The following table holds calculated values. It gives the extinction coefficient at 589 nm, refractive index at 193 nm and refractive index at 589 nm for 11 crystals that contain silicon. The calculations used r2SCAN (shifted to the HSE06 gap) in VASP. The column for mean atomic mass needs no calculation. It is taken from the chemical formula.

\begin{tabular}{lrrrrr}
\hline
crystal & structure & extinction coefficient at 589 nm & mean atomic mass (u) & refractive index at 193 nm & refractive index at 589 nm \\
\hline
MoSi2 & P6\_222 & 1.397 & 50.7 & 3.1 & 6.087 \\
WSi2 & P6\_222 & 1.481 & 80.0 & 2.8 & 5.852 \\
CdSiAs2 & I-42d & 0.172 & 72.6 & 1.7 & 3.876 \\
Ca6SiSnO2 & P4/mmm & 1.417 & 41.9 & 1.1 & 2.958 \\
Ca12SiSn3O4 & Im-3m & 1.456 & 46.5 & 1.2 & 2.936 \\
Si2PN3 & P2\_1 & 0.000 & 21.5 & 3.0 & 2.635 \\
CaAg2SiS4 & I222 & 0.006 & 51.5 & 2.3 & 2.563 \\
Ca2AgAu3Si2S8 & P2 & 0.003 & 68.2 & 2.4 & 2.542 \\
Si3Sn3N8 & Pm & 0.000 & 39.5 & 2.3 & 2.162 \\
SrSiO3 & cubic perovskite & 0.000 & 32.7 & 2.1 & 1.871 \\
ZnSiO3 & R3c & 0.000 & 28.3 & 2.1 & 1.830 \\
\hline
\end{tabular}

As a rule, a higher refractive index at 589 nm goes with a higher extinction coefficient at 589 nm in this table. MoSi2 and Ca12SiSn3O4 form an exception. MoSi2 has the higher refractive index at 589 nm of the two, with 6.087 against 2.936. Its extinction coefficient at 589 nm, however, is lower, with 1.397 against 1.456.